Every value in the table below is a calculated one: the unnamed code was used with PBEsol to obtain the band gap and lattice thermal conductivity at 300 K of 9 crystals of four elements.

```
crystal             band gap (eV)  lattice thermal conductivity at 300 K (W/(m K))
AlIn5Sb3As3 (P3m1)            0.0                                              6.8
MgCd4Te3Se2 (R3m)             0.3                                              3.6
CdAg2SnTe4 (I-42m)            0.0                                              1.8
Zn2InCuS4 (I-42m)             0.8                                             15.9
InAgHg2Te4 (I-42m)            0.0                                              1.6
Ga2InSb2P (P3m1)              0.0                                              6.0
MgZnCd2O4 (Amm2)              0.4                                             14.6
Zn2GaCuS4 (I-42m)             1.3                                             19.5
Zn2AlCuS4 (I-42m)             1.7                                             15.3
```

A higher lattice thermal conductivity at 300 K and a larger band gap tend to go together in these crystals, even if not every crystal fits the pattern. Not every pair follows this pattern. Compare AlIn5Sb3As3 and MgCd4Te3Se2: AlIn5Sb3As3 has the higher lattice thermal conductivity at 300 K, 6.8 W/(m K) to 3.6 W/(m K), and still its band gap, 0.0 eV, is smaller than the 0.3 eV of MgCd4Te3Se2.